# Density of states near the Fermi level and volume per atom across crystals of three elements

This table covers 12 crystals of three elements. Their density of states near the Fermi level and volume per atom were calculated in the unnamed plane-wave code at the r2SCAN+rVV10+SOC level. The mean atomic mass column is taken from the formulas rather than computed.

```
crystal   structure  DOS within 0.2 eV of the Fermi level (states/eV per atom)  mean atomic mass (u)  volume per atom (Å³)
TaWN2          P3m1                                                      0.733                    98                 12.29
V6BC3          Amm2                                                      0.471                    35                  9.21
TiTaN        P4/nmm                                                      0.416                    81                 12.57
Al3Ni2Ru     P4/mmm                                                      0.334                    50                 12.25
InAg2Ge      P4/mmm                                                      0.315                   101                 18.78
GaInAg2      P4/mmm                                                      0.312                   100                 18.39
InAg2Sn      P4/mmm                                                      0.303                   112                 20.60
Zr4CN3       I4/mmm                                                      0.274                    52                 12.25
NiIrSi2        Pmm2                                                      0.273                    77                 12.38
Hf4CN3       I4/mmm                                                      0.242                    96                 11.72
Al3Cu2Ru     P4/mmm                                                      0.177                    52                 13.00
Ta2NbP3        Amm2                                                      0.151                    91                 15.75
```

As the mean atomic mass rises, the volume per atom mostly rises too, though not in every case. Hf4CN3 runs against this trend: its mean atomic mass is higher than that of Al3Cu2Ru (96 u against 52 u), yet its volume per atom, at 11.72 Å³, is smaller than the 13.00 Å³ of Al3Cu2Ru. Of all entries, InAg2Sn has the largest volume per atom, at 20.60 Å³, and V6BC3 the smallest, at 9.21 Å³.